**Crystals of two elements: band gap, mean nearest-neighbour distance and density**

For this exercise I calculated the band gap, mean nearest-neighbour distance and density of 8 crystals of two elements with PBE+D3, running SIESTA, and collected the results in the table below. The mean atomic mass in the table is not a result of the calculations. It follows from the formula alone.

| crystal | band gap (eV) | mean nearest-neighbour distance (Å) | density (g/cm³) | mean atomic mass (u) |
|---|---|---|---|---|
| Al2O3 (R-3c) | 5.91 | 1.867 | 3.9 | 20.4 |
| In2O3 (R-3c) | 0.81 | 2.162 | 6.9 | 55.5 |
| CaO (rock salt) | 3.62 | 2.402 | 3.4 | 28.0 |
| GeSe2 (Ibam) | 0.48 | 2.425 | 4.4 | 76.9 |
| AlAs (wurtzite) | 1.82 | 2.480 | 3.6 | 51.0 |
| GaSb (wurtzite) | 0.00 | 2.681 | 5.3 | 95.7 |
| MgTe (wurtzite) | 2.59 | 2.798 | 3.7 | 76.0 |
| RbF (rock salt) | 5.60 | 2.847 | 3.8 | 52.2 |

Of all entries, Al2O3 has the largest band gap, at 5.91 eV, and GaSb the smallest, at 0.00 eV. On the whole, mean atomic mass falls as band gap rises in this table, though not in every case. Among the exceptions I count MgTe and In2O3. Here the crystal with the larger band gap, MgTe (2.59 eV against 0.81 eV), has the higher mean atomic mass (76.0 u against 55.5 u).